Using Quantum ESPRESSO at the PBEsol level, we calculated the formation energy and mean nearest-neighbour distance of 10 crystals of space group Pmm2 that contain silicon. The table summarizes the results. The mean atomic mass is not a calculated result but follows from the chemical formula.

```
crystal      formation energy (eV/atom)  mean atomic mass (u)  mean nearest-neighbour distance (Å)
TiWSiGe                         -0.2794                  83.1                                 2.61
HfTiSiGe                        -0.5273                  81.8                                 2.66
TiNbW2Si4                       -0.3047                  77.6                                 2.59
Ti2Ta2Si3Ge                     -0.4296                  76.8                                 2.57
ZrTiTa2Si4                      -0.4558                  76.7                                 2.59
Ti2TaMoSi4                      -0.4591                  60.6                                 2.60
ZrTiNb2Si4                      -0.5194                  54.7                                 2.60
TiNb2VSi4                       -0.4386                  49.6                                 2.56
Ti2V2Si3Ge                      -0.4418                  44.3                                 2.50
ZrTi3Si8                        -0.6883                  38.3                                 2.51
```

Crystals with a larger mean nearest-neighbour distance tend to have a higher mean atomic mass as well. The trend does not hold for ZrTiNb2Si4 and Ti2Ta2Si3Ge. Although the mean nearest-neighbour distance of ZrTiNb2Si4 is larger (2.60 Å versus 2.57 Å), its mean atomic mass, 54.7 u, is lower than that of Ti2Ta2Si3Ge, 76.8 u.

The calculations leave open whether every crystal listed can be made. A number of them have not been realised outside computation.